Crystals of space group C2/m: density, volume per atom and formation energy

For 17 crystals of space group C2/m we calculated the density, volume per atom and formation energy with SevenNet-0, using SevenNet 0.13.0, and the results are collected in the following table. The column with the mean atomic mass needs no calculation, since the formula fixes it.

| crystal | density (g/cm³) | volume per atom (Å³) | formation energy (eV/atom) | mean atomic mass (u) |
|---|---|---|---|---|
| NaSc2CuO4 | 3.869 | 12.90 | −2.56 | 30.1 |
| Sc6AlN7 | 4.239 | 11.05 | −1.82 | 28.2 |
| NbAlO4 | 4.167 | 12.21 | −2.80 | 30.6 |
| LiNbO3 | 3.897 | 12.60 | −2.45 | 29.6 |
| Zr4CuAg | 7.214 | 20.58 | −0.09 | 89.4 |
| Hf9Ta3In10 | 11.239 | 22.15 | −0.06 | 149.9 |
| Sc6AlInN8 | 4.804 | 11.31 | −1.57 | 32.7 |
| Al5GaAs6 | 4.792 | 18.89 | −0.18 | 54.5 |
| TiTa2NbO8 | 7.365 | 11.85 | −2.72 | 52.6 |
| NbRe2Mo | 14.531 | 16.03 | −0.12 | 140.3 |
| NiBi2 | 11.020 | 23.94 | −0.08 | 158.9 |
| VP2 | 4.557 | 13.71 | −0.64 | 37.6 |
| Mn2TeS | 5.454 | 20.52 | −0.24 | 67.4 |
| CaCu2Sn2 | 6.210 | 21.64 | −0.33 | 80.9 |
| Zr2V2WMo | 8.845 | 17.65 | −0.14 | 94.0 |
| ZnSnO3 | 6.047 | 12.75 | −1.56 | 46.4 |
| MnFe2CoNi8 | 8.649 | 11.12 | −0.04 | 57.9 |

Of the crystals in the table, NbRe2Mo has the highest density, at 14.531 g/cm³, and NaSc2CuO4 has the lowest density, at 3.869 g/cm³. On the whole, the mean atomic mass goes up with the density: where the density is higher, the mean atomic mass tends to be higher too. Not every pair fits. TiTa2NbO8 has a density of 7.365 g/cm³ and Mn2TeS one of 5.454 g/cm³, so the density of TiTa2NbO8 is higher, but the mean atomic mass of TiTa2NbO8 is lower: 52.6 u, compared with 67.4 u for Mn2TeS. The atoms of Mn2TeS are heavier on average, yet each takes up 20.52 Å³, compared with 11.85 Å³ for TiTa2NbO8. Density is the mean atomic mass divided by the volume per atom, and here the difference in volume is large enough to make Mn2TeS the less dense crystal.